Computed density, shear modulus and elastic constant C13 for crystals of space group I4/mmm that contain oxygen

Below are 8 crystals of space group I4/mmm that contain oxygen. Their density, shear modulus and elastic constant C13 were calculated with PET-OMAD-S. The program was UPET.

| crystal | density (g/cm³) | shear modulus (GPa) | C13 (GPa) |
|---|---|---|---|
| CsO2 | 4.13 | 6.3 | 8.58 |
| RbO2 | 3.45 | 7.1 | 8.70 |
| KLiO | 1.76 | 8.5 | 18.34 |
| KCuO | 3.41 | 16.9 | 15.12 |
| Na2HgO2 | 5.99 | 28.0 | 20.67 |
| Bi2TeO2 | 9.67 | 35.8 | 43.81 |
| Ca4P2O | 2.68 | 45.8 | 29.88 |
| Mg2HgO3 | 7.19 | 48.7 | 109.03 |

- As a rule, a higher shear modulus goes with a higher elastic constant C13 in this table.
- Not every pair follows the trend. For KCuO, the shear modulus is 16.9 GPa and the elastic constant C13 is 15.12 GPa. For KLiO, they are 8.5 GPa and 18.34 GPa. So KCuO has the higher shear modulus but the lower elastic constant C13.
- Mg2HgO3 has the highest elastic constant C13, with 109.03 GPa. CsO2 has the lowest, with 8.58 GPa.